**Data set: shear modulus and density of crystals that contain gallium**

This data set lists the shear modulus and density of 13 crystals that contain gallium. All values were calculated with SevenNet-0+D3(BJ) in SevenNet.

```
crystal      structure  shear modulus (GPa)  density (g/cm³)
GaInCu2O4        P-3m1                 29.9              6.2
GaInCu2O4         Pmma                 36.1              6.2
AlGaCu2O4        P-3m1                 57.0              5.7
GaInTeSe          P3m1                  8.2              5.5
GaIn3Se4            Cm                 12.8              5.3
GaInSe2          P-6m2                 14.2              5.2
Ga3InSe4          P3m1                 15.2              5.1
AlGa4InAs6          Cm                 24.9              5.1
Ga5As4P            R3m                 26.9              5.1
GaAlN2            P3m1                100.1              4.7
ZnAlGaSiAs4        I-4                 24.2              4.6
Al3Ga5Se6S2       P3m1                 14.1              4.2
Ca3Ga2Cl2O5     I4/mmm                 37.4              4.1
```

There is no discernible trend connecting shear modulus with density in this set. Splitting the table, the 5 crystals that contain selenium average 12.9 GPa in shear modulus, and the remainder 42.1 GPa.